The calculations cover 10 crystals of space group Cmmm. They were run with PET-MAD-S 1.6 in UPET. The table collects the resulting formation energy, minimum optical phonon frequency and maximum zone-centre phonon frequency without LO shift.

```
crystal    formation energy (eV/atom)  min. optical phonon at Γ (cm⁻¹)  max. phonon at Γ, no LO shift (cm⁻¹)
In2Ag9Au                      -0.0340                             42.7                                 149.3
Nb2WMo                        -0.0406                             84.3                                 202.8
GaIn3P4                       -0.0654                            -49.8                                 303.7
TaNbSi2                       -0.2588                           -121.0                                 386.6
NbAsSe4                       -0.2881                           -133.0                                 228.6
CaCd2S3                       -1.0165                           -114.2                                 320.8
AgAsF4                        -1.6851                           -317.5                                 464.9
Zr2TiNbN4                     -1.7223                            -90.3                                 556.5
AgSbF4                        -1.8998                           -235.6                                 435.2
AgBiF4                        -2.0224                            -62.6                                 433.4
```

The range of the formation energy runs from -2.0224 eV/atom for AgBiF4 to -0.0340 eV/atom for In2Ag9Au. The formation energy and the maximum zone-centre phonon frequency without LO shift tend to move in opposite directions. A higher formation energy mostly comes with a lower maximum zone-centre phonon frequency without LO shift. Compare AgAsF4 with AgBiF4. The formation energy of AgAsF4 is higher, -1.6851 eV/atom against -2.0224 eV/atom. But the maximum zone-centre phonon frequency without LO shift of AgAsF4 is higher, 464.9 cm⁻¹ against 433.4 cm⁻¹.

In the phonon table, a negative frequency stands for an imaginary one. An imaginary frequency means that the structure is not stable in this form.